We calculated the formation energy and density of states near the Fermi level of 11 crystals that contain barium with PBEsol, using VASP, and collect the results here.

```
crystal,structure,formation energy (eV/atom),DOS within 0.2 eV of the Fermi level (states/eV per atom)
Ba2ZrHfP4,P4mm,-1.1090,0.06
BaInCuH6,F-43m,-0.0720,0.13
BaFe2PbO6,P4/mmm,-1.6329,0.24
BaCaNb2O6,Fm-3m,-2.9315,0.25
BaHfFeO4,I4mm,-2.4795,0.29
BaSn2P2,I4/mmm,-0.2747,0.43
Ba2LiSbO4,P4/mmm,-1.9173,0.44
Ba2ZnCoS4,P4/mmm,-1.1273,0.46
BaZrGa6,P4/mmm,-0.2669,0.48
BaCaRu2O6,P4/mmm,-1.8282,0.52
BaAgF6,R-3m,-2.0589,0.64
```

The density of states near the Fermi level and the formation energy do not show any clear connection across these crystals.